The defect formation energy and maximum atomic spin moment of 8 point defects in crystals that contain cobalt are given below. These values come from calculations with PBE in Quantum ESPRESSO.

```
crystal    crystal structure                                                defect  defect formation energy (eV)  max. spin moment of an atom (μB)
CoPtO2                  R-3m                          Pt vacancy, cell of 27 atoms                           1.6                              0.07
ZnCo3Si5                P3m1                   Co-on-Zn antisite, cell of 36 atoms                          -0.1                              0.92
Ti3Co20B6              Fm-3m                     Co interstitial, cell of 30 atoms                           2.3                              1.65
BeCo2O3                 Imm2            O vacancy (next to 1 Be), cell of 29 atoms                           3.7                              2.09
Co3Sn2S2                R-3m                           S vacancy, cell of 27 atoms                           2.3                              0.78
TaCo6Mo               P4/mmm  Co vacancy (next to 8 Co and 4 Mo), cell of 31 atoms                           2.1                              0.46
KCoO2                  I-42d                           O vacancy, cell of 31 atoms                           2.7                              2.12
TaNbCo4                F-43m                   Ta-on-Co antisite, cell of 24 atoms                           0.6                              0.06
```

The defect formation energy ranges from -0.1 eV for the Co-on-Zn antisite in ZnCo3Si5 to 3.7 eV for the O vacancy in BeCo2O3. So the O vacancy in BeCo2O3 has the highest value, and the Co-on-Zn antisite in ZnCo3Si5 has the lowest. Next we compare the defect formation energy with the maximum atomic spin moment. Crystals with a higher defect formation energy mostly have a larger maximum atomic spin moment as well. The Pt vacancy in CoPtO2 and the Co-on-Zn antisite in ZnCo3Si5 run against this tendency. Although the Pt vacancy in CoPtO2 has the higher defect formation energy (1.6 eV, compared with -0.1 eV for the Co-on-Zn antisite in ZnCo3Si5), its maximum atomic spin moment of 0.07 μB is smaller than the 0.92 μB of the Co-on-Zn antisite in ZnCo3Si5.